## Comparing films with (110) faces that contain bismuth by mean nearest-neighbour distance and surface energy

For 8 films with (110) faces that contain bismuth, the table gives the mean nearest-neighbour distance and surface energy as calculated with PET-OMat-S. The calculations were run in UPET 0.3.1.

| crystal | crystal structure | film | mean nearest-neighbour distance (Å) | surface energy (J/m²) |
|---|---|---|---|---|
| ZrCoBi(110) | half-Heusler | 11.0 Å | 2.59 | 1.37 |
| In2Ni3Bi2(110) | C2/m | 7.9 Å | 2.60 | 0.79 |
| LiPd2Bi(110) | P4/mmm | 9.7 Å | 2.71 | 0.40 |
| PdBiSb(110) | P-1 | 9.4 Å | 2.74 | 0.40 |
| LaNiBi(110) | half-Heusler | 7.0 Å | 2.74 | 0.83 |
| CePdBi(110) | half-Heusler | 4.9 Å | 2.80 | 0.59 |
| InBi(110) | zinc blende | 19.4 Å | 2.96 | 0.24 |
| PbBi(110) | P4/mmm | 7.5 Å | 3.48 | 0.28 |

Looking at the surface energy column, ZrCoBi(110) comes out on top with 1.37 J/m² and InBi(110) at the bottom with 0.24 J/m². As a general tendency, the mean nearest-neighbour distance and the surface energy move in opposite directions: crystals whose mean nearest-neighbour distance is larger usually have a lower surface energy. This does not hold for LaNiBi(110) and LiPd2Bi(110). Although LaNiBi(110) has the larger mean nearest-neighbour distance of the two (2.74 Å against 2.71 Å), its surface energy is higher, at 0.83 J/m² against 0.40 J/m². Although ZrCoBi(110) and In2Ni3Bi2(110) are close in mean nearest-neighbour distance (2.59 Å and 2.60 Å), their surface energy is clearly not the same, at 1.37 J/m² for ZrCoBi(110) and 0.79 J/m² for In2Ni3Bi2(110).